## Calculated mean nearest-neighbour distance, formation energy and density of crystals of four elements

We calculated mean nearest-neighbour distance, formation energy and density for 17 crystals of four elements with rev-vdW-DF2, running CP2K. The values follow. A note on the mass column. No calculation is needed for it. It comes from the chemical formula alone.

```
crystal       structure  mean nearest-neighbour distance (Å)  mean atomic mass (u)  formation energy (eV/atom)  density (g/cm³)
NbVMoSi6             P2                                2.519                    45                       -0.42              5.5
AlGa2As2N         I-4m2                                2.273                    55                       -0.22              4.8
Cu3AgRu2S6         C2/m                                2.231                    58                       -0.19              4.9
Ta2Si4Ge3C3        P3m1                                2.108                    61                        0.32              6.6
Ti3Ta3Al2C4       P-3m1                                2.257                    66                       -0.82              8.4
W2Mo2Si7Ge         P4mm                                2.609                    69                       -0.26              8.2
TiPtSe2S2          C2/m                                2.474                    78                       -0.80              6.1
In4TeSeS4            P1                                2.623                    79                       -0.53              5.2
Al2In2Sb3N         Cmm2                                2.340                    83                       -0.07              5.1
ReW3Se4S4          P3m1                                2.458                    98                       -0.63              8.5
Cd6Te3Se2S         P3m1                                2.697                   104                       -0.48              5.4
Sn4Te2SeS            Pm                                2.946                   105                       -0.39              5.6
Cd3HgTe2S2         P3m1                                2.662                   107                       -0.45              5.7
InAuTeS      I2_12_12_1                                2.584                   118                       -0.20              6.8
SrPbAsI            Pmm2                                2.969                   124                       -0.77              4.4
Ta3WTe6Se2         P3m1                                2.739                   138                       -0.36              8.7
Hg6Te3Se2S         P3m1                                2.724                   148                       -0.10              7.4
```

There is a trend here. As the mean atomic mass goes up, the mean nearest-neighbour distance tends to go up too. Expect some exceptions. The trend does not hold for every pair. Compare Ti3Ta3Al2C4 with NbVMoSi6. The mean atomic mass of Ti3Ta3Al2C4 is 66 u, that of NbVMoSi6 is 45 u. But the mean nearest-neighbour distance of Ti3Ta3Al2C4 is smaller, at 2.257 Å against 2.519 Å. Which crystal has the largest mean nearest-neighbour distance? It is SrPbAsI, at 2.969 Å. The smallest belongs to Ta2Si4Ge3C3, at 2.108 Å.